**Calculated mean nearest-neighbour distance and surface energy of films that contain aluminium**

The table lists the mean nearest-neighbour distance and surface energy of 9 films that contain aluminium, all calculated with PET-OMat-S in UPET 0.3.1.

```
crystal          crystal structure    film  mean nearest-neighbour distance (Å)  surface energy (J/m²)
NbAlCo2(110)                P4/mmm   3.9 Å                                 2.48                   2.01
Zr2AlN(10-10)             P6_3/mmc  11.2 Å                                 2.39                   1.95
Nb3Al8(110)                   C2/m   3.5 Å                                 2.66                   1.88
ZnAlIr4B4(110)                C2/m   5.7 Å                                 2.14                   1.79
TiAl(010)                     C2/m   4.4 Å                                 2.66                   1.78
Al4Co2NiPt(110)             P4/mmm   8.0 Å                                 2.47                   1.72
AlGaNiRu(110)                 P4mm   6.3 Å                                 2.51                   1.60
AlPd(110)                CsCl type  10.8 Å                                 2.61                   1.09
Y2Sc2AlPN4(010)               Imm2   4.5 Å                                 2.12                   0.90
```

For ZnAlIr4B4(110) the mean nearest-neighbour distance is 2.14 Å and for Y2Sc2AlPN4(010) it is 2.12 Å, almost the same, but the surface energy reaches 1.79 J/m² and 0.90 J/m² respectively. We find no clear connection between the mean nearest-neighbour distance and the surface energy among these crystals.